For 13 crystals that contain selenium, the density, transverse speed of sound and minimum optical phonon frequency given here were calculated with MACE-MPA-0, using MACE 0.3.16.

```
crystal,density (g/cm³),transverse speed of sound (km/s),min. optical phonon at Γ (cm⁻¹)
Mg4TeSe2S (P3m1),3.1,2.3,22.52
Mg3Zn5Se8 (Pm),4.3,2.2,50.39
NaLiY2Se4 (C2/m),4.4,2.3,75.40
Zn3CdSe2S2 (R3m),4.7,2.2,37.22
ScAl2InSe6 (R3),4.9,2.2,62.50
ScInSe3 (Cm),5.1,1.7,39.97
Zn5HgSe3S3 (P3m1),5.2,2.2,26.98
SrEuTeSe (R3m),5.6,2.1,81.27
CaPbSe2 (R-3m),5.9,2.1,51.16
ZrHfSiGeSe8 (I-4),6.0,1.6,47.55
TlCuSe2 (P-4m2),6.6,1.3,35.76
ZnHg3Se2S2 (Cm),6.8,1.5,21.66
Ni4Te3Se (P-6m2),8.0,1.8,41.66
```

The transverse speed of sound does not appear to follow the minimum optical phonon frequency in any systematic way for the crystals listed here. The highest minimum optical phonon frequency in the table belongs to SrEuTeSe (81.27 cm⁻¹), the lowest to ZnHg3Se2S2 (21.66 cm⁻¹).